Films with (100) faces that contain oxygen: calculated mean nearest-neighbour distance and surface energy

We calculated the mean nearest-neighbour distance and surface energy of 11 films with (100) faces that contain oxygen with r2SCAN in the unnamed code, and the table collects the results.

| crystal | crystal structure | film | mean nearest-neighbour distance (Å) | surface energy (J/m²) |
|---|---|---|---|---|
| HfGeO4(100) | Cmmm | 9.9 Å | 1.90 | 1.209 |
| Ba2IrO4(100) | I4/mmm | 6.0 Å | 2.22 | 1.065 |
| Sr2HfSnO6(100) | I4/m | 11.5 Å | 2.12 | 1.384 |
| Zn2GaNO2(100) | Cmc2_1 | 9.6 Å | 1.91 | 0.953 |
| Ba2SnPbO6(100) | I4/m | 8.9 Å | 2.15 | 1.086 |
| SiGeN2O(100) | P2_1 | 19.1 Å | 1.68 | 1.831 |
| CaCu2O3(100) | Pmmn | 4.1 Å | 1.90 | 0.919 |
| Ag2GeO3(100) | Pmmn | 7.6 Å | 1.89 | 0.742 |
| BaY2NiO5(100) | Immm | 5.6 Å | 2.17 | 1.492 |
| MgTaNbO6(100) | P-42_1m | 9.5 Å | 1.91 | 1.149 |
| NbWO4(100) | Cmmm | 3.5 Å | 1.94 | 1.487 |

The surface energy and the mean nearest-neighbour distance vary here without a clear connection.